This table gives calculated effective electron mass, band gap, effective hole mass and volume per atom for 6 crystals that contain titanium. The method is PBEsol, and the program is VASP.

| crystal | electron mass (mₑ) | band gap (eV) | hole mass (mₑ) | volume per atom (Å³) |
|---|---|---|---|---|
| Li2TiGeO5 (P4/nmm) | 2.401 | 3.586 | 1.5 | 10.72 |
| ZrTi2Pb3O9 (P4mm) | 0.812 | 1.611 | 0.5 | 13.12 |
| TiGeO4 (P2_1/c) | 1.210 | 1.453 | 1.7 | 9.91 |
| BaTi2SnO7 (Imma) | 0.430 | 1.119 | 0.6 | 12.34 |
| TiRhSb (half-Heusler) | 0.622 | 0.753 | 0.7 | 18.61 |
| TiSn3S8 (R-3m) | 0.573 | 0.439 | 0.8 | 22.22 |

Crystals with a larger effective electron mass mostly have a larger band gap as well. Compare TiGeO4 with ZrTi2Pb3O9: a larger effective electron mass for TiGeO4 (1.210 mₑ against 0.812 mₑ) comes with a smaller band gap (1.453 eV against 1.611 eV). The largest band gap belongs to Li2TiGeO5 (3.586 eV), the smallest band gap to TiSn3S8 (0.439 eV).